Band gap and volume per atom in a set of crystals of space group I4mm

The table lists the band gap and volume per atom of 11 crystals of space group I4mm. All values were calculated with HSE06 in VASP 6.6.1.

```
crystal        band gap (eV)  volume per atom (Å³)
Ba4BiPSe                0.77                  43.9
Ba4BiPS                 1.05                  41.6
Ba2Ca2BiSbS             1.08                  35.9
Ba4BiPO                 1.15                  34.9
BaCa2PbBiSbS            0.78                  34.3
Ca2Pb2BiSbS             1.01                  32.3
Cs2NiBrCl5              1.74                  31.8
Sr4Cu4Se2SOF4           1.98                  17.0
AlInO2                  3.39                  15.0
W3MoO12                 1.46                  13.9
Ti2SnPbO6               2.40                  13.5
```

Where the volume per atom is larger, the band gap is usually smaller. Compare Ba4BiPS with BaCa2PbBiSbS. The volume per atom is larger for Ba4BiPS (41.6 Å³ against 34.3 Å³). The band gap is larger for Ba4BiPS (1.05 eV against 0.78 eV). This runs against the tendency.

The mean volume per atom is 37.1 Å³ for the 6 crystals that contain bismuth. It is 18.2 Å³ for all other crystals. In the series Ba4BiPO 34.9 Å³, Ba4BiPS 41.6 Å³, Ba4BiPSe 43.9 Å³, one element is replaced by the next one down its group. The volume per atom increases with each step.